The table lists elastic constant C12 and minimum direct gap for 10 crystals that contain chlorine, calculated with PBE+D3(BJ) in Quantum ESPRESSO.

```
crystal    structure  C12 (GPa)  minimum direct gap (eV)
SrCl2       fluorite         19                     5.51
BiSbI3Cl3         P3          9                     2.21
BaCl2          P-62m         31                     4.58
Zn2BrCl3        P3m1         31                     3.21
MgCl2           R-3m         19                     5.56
Ca2BrCl3        P3m1         12                     5.28
BaCl2       fluorite         21                     5.65
CdCl2      CdI2 type         22                     3.60
Mg2BrCl3        P3m1         19                     4.61
LaTeCl        P6_3mc         32                     2.36
```

No clear trend links elastic constant C12 to minimum direct gap in this table. Of all entries, BiSbI3Cl3 shows the lowest elastic constant C12, 9 GPa, and LaTeCl the highest elastic constant C12, 32 GPa.